## Crystals that contain titanium and their calculated volume per atom and density of states near the Fermi level

Calculations with r2SCAN, carried out in VASP 6.6.1, provide the volume per atom and density of states near the Fermi level of the 18 crystals that contain titanium listed in the table below.

```
crystal             volume per atom (Å³)  DOS within 0.2 eV of the Fermi level (states/eV per atom)
TiVC2 (R-3m)                         9.5                                                       0.41
TiNbVN3 (Imm2)                       9.7                                                       0.53
TiMo3N4 (P-6m2)                      9.9                                                       0.42
TiMo3CN3 (P3m1)                     10.1                                                       0.31
Ti2Nb3N5 (R-3m)                     10.2                                                       0.44
TiTa2NbN4 (P2/m)                    10.4                                                       0.43
Hf2Ti3CN4 (R-3m)                    10.5                                                       0.36
Zr3HfTiN5 (Cm)                      11.5                                                       0.36
HfTiC (Cmmm)                        14.7                                                       0.54
Ti2NbWSi4 (Pmm2)                    15.0                                                       0.49
TiTaCuRu (F-43m)                    15.0                                                       0.67
Ti2Al3Cu (Cm)                       15.1                                                       0.68
HfTi2MoSi4 (Pmmm)                   15.1                                                       0.52
TiPtSiGe (Pmc2_1)                   16.1                                                       0.51
TiNb2Mo5 (Cm)                       16.2                                                       0.66
TiTaNbSi3 (I4mm)                    16.8                                                       0.59
TiAu (P4/nmm)                       16.9                                                       0.50
TiSb (zinc blende)                  30.4                                                       1.24
```

A tendency can be observed for the density of states near the Fermi level to be higher in crystals whose volume per atom is larger, though not without exceptions. Compared with TiTaCuRu, TiAu has the larger volume per atom (16.9 Å³ against 15.0 Å³) and nevertheless the lower density of states near the Fermi level (0.50 states/eV per atom against 0.67 states/eV per atom), contrary to the tendency. Of the crystals in the table, TiSb has the largest volume per atom (30.4 Å³) and TiVC2 the smallest (9.5 Å³).